# Band gap and electron affinity of films with (0001) faces

Here we have 6 films with (0001) faces, and for each of them the band gap and electron affinity as calculated with HSE03. The calculations were run in VASP. Before these calculations, the structures had been relaxed with a different method, PBE.

| crystal | crystal structure | film | band gap (eV) | electron affinity (eV) |
|---|---|---|---|---|
| NaLi2Bi(0001) | – | 8 Å, Na at the surface | 0.354 | 1.8 |
| CsRb2Bi(0001) | – | 12 Å, Cs at the surface | 0.341 | 1.8 |
| Li3Bi(0001) | – | 8 Å, Li at the surface | 1.281 | 2.0 |
| Na3P(0001) | P6_3/mmc | 17.7 Å | 0.855 | 2.1 |
| Rb2KBi(0001) | – | 12 Å, K at the surface | 0.364 | 2.2 |
| SiO2(0001) | P3_121 | 5.5 Å | 4.758 | 4.6 |

The electron affinity and the band gap tend to move together. A larger electron affinity usually comes with a larger band gap, but not in every case. Rb2KBi(0001) does not fit this tendency: its electron affinity is larger than that of Li3Bi(0001) (2.2 eV against 2.0 eV), yet its band gap is smaller (0.364 eV against 1.281 eV). Of all the crystals listed, SiO2(0001) has the largest band gap (4.758 eV) and CsRb2Bi(0001) the smallest (0.341 eV).